Crystals of space group I4/mmm that contain chlorine: density, lattice parameter c and band gap

The table below contains 6 crystals of space group I4/mmm that contain chlorine. For each of them it gives the density, lattice parameter c and band gap, which were calculated with optB88-vdW using CP2K 2026.2.

| crystal | density (g/cm³) | c (Å) | band gap (eV) |
|---|---|---|---|
| HgCl | 7.0 | 11.2436 | 1.875 |
| Cs2SnBr2Cl4 | 3.9 | 10.2870 | 1.480 |
| Cd3Cl4F2 | 3.4 | 8.5255 | 2.470 |
| Cs2SnBr4Cl2 | 4.2 | 10.7537 | 1.008 |
| AuCl | 8.8 | 12.1976 | 0.000 |
| LiCl | 1.8 | 12.9192 | 5.575 |

Of all crystals in the table, LiCl has the largest band gap (5.575 eV) and AuCl the smallest (0.000 eV). In most cases, a crystal whose band gap is larger has a density that is lower, although there are exceptions. Not every pair follows the trend. HgCl, whose band gap is larger than that of Cs2SnBr2Cl4 (1.875 eV versus 1.480 eV), has a density of 7.0 g/cm³, which is higher than the 3.9 g/cm³ found for Cs2SnBr2Cl4.